Work function and density of states near the Fermi level of films that contain germanium

For 6 films that contain germanium, the work function and density of states near the Fermi level given below were obtained from WC calculations carried out in PySCF. Prior to these calculations, all structures were relaxed with PBEsol.

| crystal | crystal structure | film | work function (eV) | DOS within 0.2 eV of the Fermi level (states/eV per atom) |
|---|---|---|---|---|
| TaAlGe(0001) | – | 9 Å, Al at the surface | 4.347 | 0.62 |
| TaGe2(0001) | – | 9 Å, Ge at the surface | 4.428 | 0.80 |
| WMoSi2Ge2(100) | C2/m | 16.0 Å | 4.494 | 0.43 |
| TaGeAs(0001) | – | 9 Å, As at the surface | 4.518 | 0.41 |
| HfTa2Si4Ge2(001) | C222 | 6.7 Å | 4.555 | 0.85 |
| TaSiGe(0001) | – | 9 Å, Si at the surface | 4.584 | 0.76 |

The work function shows no systematic dependence on the density of states near the Fermi level for these crystals. HfTa2Si4Ge2(001) and TaGeAs(0001) mark the two ends of the density of states near the Fermi level range, at 0.85 states/eV per atom and 0.41 states/eV per atom respectively.